# Band gap, maximum zone-centre phonon frequency without LO shift and elastic constant C44, crystals of space group I-43m

Below are band gap, maximum zone-centre phonon frequency without LO shift and elastic constant C44 of 9 crystals of space group I-43m. All values were calculated with PBEsol in VASP 6.6.1.

```
crystal	band gap (eV)	max. phonon at Γ, no LO shift (cm⁻¹)	C44 (GPa)
Na3VSe4	0.5	342.58	0.8
Na3PS4	2.1	512.47	0.9
Na3BiSe4	0.0	206.46	2.1
K3SbTe4	0.2	183.48	2.3
Na3SbS4	1.8	369.60	3.1
Na3SbSe4	0.9	248.02	3.5
Na3AsS4	1.4	392.59	4.3
Na3PSe4	1.0	402.48	5.2
Na3SbTe4	0.0	186.40	6.6
```

Between elastic constant C44 and band gap the table shows no evident link.